## Table of phonon-limited electron mobility at 300 K, transverse speed of sound, c-axis lattice thermal conductivity at 300 K and longitudinal speed of sound for crystals of space group R-3m

We calculated the phonon-limited electron mobility at 300 K, transverse speed of sound, c-axis lattice thermal conductivity at 300 K and longitudinal speed of sound of 7 crystals of space group R-3m with PBEsol, using Quantum ESPRESSO 7.5. The results are listed below. The mobility also draws on other calculations: HSE06 bands from VASP, and GGA electron–phonon couplings from Quantum ESPRESSO.

| crystal | electron mobility at 300 K (cm²/(V s)) | transverse speed of sound (km/s) | c-axis lattice thermal conductivity at 300 K (W/(m K)) | longitudinal speed of sound (km/s) |
|---|---|---|---|---|
| CdGeN2 | 979.5 | 3.200 | 4.80 | 6.090 |
| GeC | 460.6 | 4.818 | 114.30 | 7.711 |
| GaAlN2 | 541.2 | 5.543 | 17.71 | 9.136 |
| LiScS2 | 71.5 | 3.786 | 2.45 | 6.360 |
| RbYS2 | 35.0 | 2.773 | 3.03 | 4.759 |
| MgCdSe2 | 165.6 | 2.516 | 1.69 | 4.507 |
| MgZnO2 | 231.3 | 3.995 | 9.04 | 7.339 |

GeC has the highest c-axis lattice thermal conductivity at 300 K in the table, 114.30 W/(m K), and MgCdSe2 has the lowest c-axis lattice thermal conductivity at 300 K, 1.69 W/(m K). Compared pair by pair, the crystal whose longitudinal speed of sound is higher usually has the higher c-axis lattice thermal conductivity at 300 K too. GaAlN2 and GeC go against this tendency. GaAlN2 has the higher longitudinal speed of sound (9.136 km/s against 7.711 km/s), yet its c-axis lattice thermal conductivity at 300 K is lower: 17.71 W/(m K) against 114.30 W/(m K).